# Calculated maximum shift of a host atom and defect formation energy of point defects in crystals that contain platinum

Calculations with PBE in VASP were carried out for 17 point defects in crystals that contain platinum, and the resulting maximum shift of a host atom and defect formation energy are collected below.

| crystal | crystal structure | defect | max. shift of a host atom (Å) | defect formation energy (eV) |
|---|---|---|---|---|
| LiIn2Pt | Heusler | Li vacancy, cell of 31 atoms | 0.1 | 0.323 |
| ZrTiPt2Si4 | Pm | Si vacancy (site 1 of 4), cell of 31 atoms | 0.3 | 0.342 |
| PdPtGe | Pm | Pt vacancy (site 2 of 3), cell of 26 atoms | 0.2 | 0.411 |
| Rb2PtBr6 | Fm-3m | Br interstitial, cell of 37 atoms | 0.7 | 1.065 |
| AlCuPt2 | P4/mmm | Cu vacancy, cell of 31 atoms | 0.1 | 1.176 |
| LiPdPt6 | P4/mmm | Pt vacancy (next to 4 Pd and 8 Pt), cell of 31 atoms | 0.1 | 1.304 |
| Ni2Pt | CdI2 type | Ni vacancy, cell of 26 atoms | 0.0 | 1.333 |
| GaIn3Pt2 | P-4m2 | In vacancy (site 2 of 3), cell of 23 atoms | 0.1 | 1.353 |
| PtTeSe | P3m1 | Se vacancy, cell of 26 atoms | 0.1 | 1.433 |
| Pt2Si3 | P6_3/mmc | Pt-on-Si antisite (4-fold site), cell of 30 atoms | 0.5 | 1.571 |
| LaLuPt2Bi2 | R3m | Pt vacancy (next to 4 Bi, 1 La and 3 Lu), cell of 23 atoms | 0.1 | 1.840 |
| MnPt3 | Cu3Au type | Mn vacancy, cell of 31 atoms | 0.0 | 2.167 |
| Al3CuPt | P3m1 | Cu-on-Pt antisite, cell of 30 atoms | 0.0 | 2.185 |
| Al10CuPt4 | I4/mmm | Al vacancy (site 1 of 3), cell of 29 atoms | 0.0 | 2.328 |
| Pt | fcc | N interstitial, cell of 28 atoms | 0.2 | 2.465 |
| PdPtSi2 | Pmc2_1 | B interstitial, cell of 33 atoms | 1.0 | 2.570 |
| HfPtSi | Pnma | Pt vacancy, cell of 23 atoms | 0.1 | 2.918 |

No consistent tendency linking the defect formation energy to the maximum shift of a host atom is observed in the table. Of the crystals listed, the Pt vacancy in HfPtSi has the highest defect formation energy, at 2.918 eV, and the Li vacancy in LiIn2Pt the lowest, at 0.323 eV. The defects are neutral, and their energies are given for atoms exchanged with the pure elements.